The table below gives the volume per atom and density of 8 crystals of space group P4/mmm, as calculated with PBE in VASP. No calculation was needed for the mean atomic mass, since it follows from the formula.

| crystal | mean atomic mass (u) | volume per atom (Å³) | density (g/cm³) |
|---|---|---|---|
| NaBe4 | 11.8 | 12.6 | 1.55 |
| Be3CdF | 31.7 | 13.9 | 3.80 |
| Cs2NdSe | 122.3 | 43.9 | 4.62 |
| Cd4S | 96.3 | 33.5 | 4.78 |
| BaPbH | 115.2 | 37.6 | 5.08 |
| GeBiBr5 | 97.3 | 28.6 | 5.65 |
| EuAlIr | 123.7 | 27.9 | 7.37 |
| W3SiGe | 130.4 | 17.0 | 12.72 |

The highest density in the table is found for W3SiGe (12.72 g/cm³), and the lowest for NaBe4 (1.55 g/cm³). The mean atomic mass and the density broadly rise together: the crystals with a higher mean atomic mass mostly have a higher density. Against this tendency, Cs2NdSe has a higher mean atomic mass than GeBiBr5 (122.3 u against 97.3 u) and still a lower density (4.62 g/cm³ against 5.65 g/cm³). For Cs2NdSe a volume per atom of 43.9 Å³ is found, compared with 28.6 Å³ for GeBiBr5. Density being the mean atomic mass over the volume per atom, this larger volume accounts for Cs2NdSe being less dense than GeBiBr5 despite its heavier atoms.